Values of elastic constant C44 and effective hole mass for 8 crystals of space group P-43m that contain phosphorus follow. They were calculated with r2SCAN in VASP 6.6.1.

```
crystal  C44 (GPa)  hole mass (mₑ)
B4PN3       311.71             0.4
B4P3N       219.46             0.3
Al4P3N       81.14             0.4
Si3P4        78.20             0.3
Al4AsP3      65.24             0.3
Ga4As3P      62.33             0.1
Al4Sb3P      44.96             0.2
In4SbP3      39.90             0.1
```

Crystals with a higher elastic constant C44 mostly have a larger effective hole mass. Compared with Al4P3N, B4P3N has the higher elastic constant C44 (219.46 GPa against 81.14 GPa), yet its effective hole mass of 0.3 mₑ is smaller than the 0.4 mₑ of Al4P3N. The elastic constant C44 ranges from 39.90 GPa for In4SbP3 to 311.71 GPa for B4PN3.